**Hydrogen-doped crystals that contain oxygen, change in volume per atom, maximum atomic spin moment and maximum gap near the Fermi level**

For 14 hydrogen-doped crystals that contain oxygen I computed the change in volume per atom, maximum atomic spin moment and maximum gap near the Fermi level using r2SCAN as implemented in the unnamed code. The values are collected below.

| crystal | crystal structure | defect | change in volume (%) | max. spin moment of an atom (μB) | max. gap near the Fermi level (eV) |
|---|---|---|---|---|---|
| NiO | rock salt | H-doped, cell of 32 atoms | -0.88 | 1.69 | 0.68 |
| HfO2 | Pca2_1 | H-doped, cell of 24 atoms | -0.42 | 0.09 | 3.43 |
| Y2Si2O7 | P2_1/m | H-doped, cell of 44 atoms | -0.30 | 0.09 | 3.50 |
| Y2O3 | Ia-3 | H-doped, cell of 40 atoms | 0.24 | 0.06 | 3.60 |
| GeNi2O4 | spinel | H-doped, cell of 28 atoms | 0.29 | 1.68 | 1.09 |
| BeO | P4_2/mnm | H-doped, cell of 64 atoms | 0.62 | 0.08 | 5.38 |
| MgAl2O4 | Cmcm | H-doped, cell of 70 atoms | 0.65 | 0.10 | 4.39 |
| TiO2 | P4_2/mnm | H-doped, cell of 24 atoms | 0.75 | 0.18 | 2.25 |
| Si2N2O | Cmc2_1 | H-doped, cell of 60 atoms | 0.78 | 0.11 | 3.10 |
| ZrSiO4 | I4_1/amd | H-doped, cell of 36 atoms | 0.91 | 0.22 | 4.28 |
| CaSeO4 | I4_1/a | H-doped, cell of 24 atoms | 1.06 | 0.43 | 1.64 |
| Ca2SiO4 | I4/mmm | H-doped, cell of 35 atoms | 1.06 | 0.11 | 4.35 |
| CaSiO3 | cubic perovskite | H-doped, cell of 40 atoms | 1.31 | 0.12 | 3.53 |
| SrSiO3 | cubic perovskite | H-doped, cell of 40 atoms | 1.66 | 0.16 | 2.47 |

There is a tendency for the maximum atomic spin moment to be smaller in crystals whose maximum gap near the Fermi level is larger, but it does not hold for every pair. Compare H-doped ZrSiO4 with H-doped Si2N2O: the first has the larger maximum gap near the Fermi level (4.28 eV against 3.10 eV) and still the larger maximum atomic spin moment (0.22 μB against 0.11 μB).

Another case that does not fit is H-doped MgAl2O4 compared with H-doped Y2O3. The maximum gap near the Fermi level of H-doped MgAl2O4 is larger (4.39 eV for H-doped MgAl2O4, 3.60 eV for H-doped Y2O3), while its maximum atomic spin moment is larger (0.10 μB for H-doped MgAl2O4, 0.06 μB for H-doped Y2O3). Of all entries, H-doped BeO comes out with the largest maximum gap near the Fermi level (5.38 eV), while H-doped NiO has the smallest (0.68 eV).